Crystals that contain mercury: volume per atom and density

Using LDA as implemented in VASP 6.6.1, the volume per atom and density were calculated for 16 crystals that contain mercury. The results are shown below. Unlike the other columns, the mean atomic mass comes straight from the formula and not from the calculations.

```
crystal            structure  mean atomic mass (u)  volume per atom (Å³)  density (g/cm³)
Cs3Hg             Cu3Au type                 149.8                  53.3              4.7
Cu2HgSiSe4            Pmn2_1                  84.0                  21.5              6.5
HgTe                wurtzite                 164.1                  33.6              8.1
BaHg               CsCl type                 169.0                  33.4              8.4
TiHgO3      cubic perovskite                  59.3                  11.2              8.8
YHg                CsCl type                 144.7                  23.9             10.1
HgTe                    Cmcm                 164.1                  27.1             10.1
HgTe               rock salt                 164.1                  26.4             10.3
NaHg2                 P6/mmm                 141.4                  22.1             10.6
YHg2                  P6/mmm                 163.4                  22.4             12.1
ZnHg3                  Fm-3m                 166.8                  20.9             13.3
NiHg4                  Im-3m                 172.2                  20.9             13.7
ZnHg3             Cu3Au type                 166.8                  20.1             13.8
ZrHg3                  Fm-3m                 173.2                  20.3             14.2
HgW                  WC type                 192.2                  17.3             18.5
HgPt                  P4/mmm                 197.8                  16.9             19.4
```

- Here the volume per atom and the density tend to move in opposite directions.
- Not every pair follows this. Although ZnHg3 (Fm-3m) has a larger volume per atom than TiHgO3 (20.9 Å³ against 11.2 Å³), its density is higher (13.3 g/cm³ against 8.8 g/cm³).
- The higher density of ZnHg3 (Fm-3m) comes from its mean atomic mass of 166.8 u, against 59.3 u for TiHgO3. This holds even though each atom in ZnHg3 (Fm-3m) occupies more volume.
- Another exception is found when we compare HgTe (Cmcm) with Cu2HgSiSe4. The volume per atom of HgTe (Cmcm) is larger, 27.1 Å³ against 21.5 Å³, but its density is higher: 10.1 g/cm³ for HgTe (Cmcm) and 6.5 g/cm³ for Cu2HgSiSe4.
- For HgTe (Cmcm), the larger volume per atom would by itself lower the density. Its atoms, however, are heavier on average than those of Cu2HgSiSe4 (164.1 u against 84.0 u), and this is why HgTe (Cmcm) ends up the denser of the two.
- The volume per atom ranges from 11.2 Å³ for TiHgO3 up to 53.3 Å³ for Cs3Hg.

With LDA, calculated volumes usually come out a little too small, so the densities come out a little too high.